### Density and heat capacity at 300 K of crystals of space group P4/mmm

The table lists the density and heat capacity at 300 K of 10 crystals of space group P4/mmm. The values were calculated with PBEsol in VASP 6.6.1. The mean atomic mass comes from the formula alone, not from the calculations.

```
crystal  density (g/cm³)  isobaric heat capacity at 300 K (J/(K·mol of atoms))  mean atomic mass (u)
AgPd                11.5                                                 24.98                   107
LiScPd2              7.3                                                 23.33                    66
Sc2AgRh              7.1                                                 24.79                    75
YPbS2                6.5                                                 24.86                    90
LaYSe2               6.3                                                 24.95                    96
La2SbP               5.9                                                 24.48                   108
Y2SbP                5.4                                                 24.19                    83
Sc2SbP               4.7                                                 23.75                    61
SrLa                 4.6                                                 26.06                   113
Sc2SeS               4.5                                                 24.07                    50
```

The heat capacity at 300 K and the mean atomic mass tend to rise together. A higher heat capacity at 300 K usually goes with a higher mean atomic mass. YPbS2 and La2SbP are an exception. YPbS2 has the higher heat capacity at 300 K (24.86 J/(K·mol of atoms) against 24.48 J/(K·mol of atoms)). Yet its mean atomic mass is lower, at 90 u against 108 u. Among these crystals, the heat capacity at 300 K is highest for SrLa and lowest for LiScPd2. The values are 26.06 J/(K·mol of atoms) and 23.33 J/(K·mol of atoms).